# Crystals of space group Cm, calculated volume per atom and minimum direct gap

For 12 crystals of space group Cm, VASP calculations at the PBE level give the volume per atom and minimum direct gap shown below. Whether each of these crystals can be made is not shown by such calculations, and some are known only on paper.

```
crystal	volume per atom (Å³)	minimum direct gap (eV)
La3LuO6	15.81	3.932
Ge2SnTe2Se	28.22	0.395
RbKAu6S4	29.05	1.415
Y2GeSnO7	15.34	3.354
Al5BP6	19.22	1.204
Sc2AlInN4	11.18	1.598
Al4GaSb5	30.21	0.891
YAl3N4	12.44	2.943
AlGa4P5	20.87	1.828
LiAgN2O4	12.95	1.549
Sc3Zn2InO8	12.87	2.228
Al5GaInAs7	24.34	1.048
```

Of all entries, La3LuO6 has the largest minimum direct gap (3.932 eV) and Ge2SnTe2Se the smallest (0.395 eV). By and large, the crystals with the larger volume per atom are those with the smaller minimum direct gap. Compare La3LuO6 with Sc2AlInN4. With 15.81 Å³, La3LuO6 has the larger volume per atom (against 11.18 Å³), yet its minimum direct gap of 3.932 eV is larger than the 1.598 eV of Sc2AlInN4. The 4 crystals that contain oxygen have a mean minimum direct gap of 2.766 eV. The others average 1.415 eV.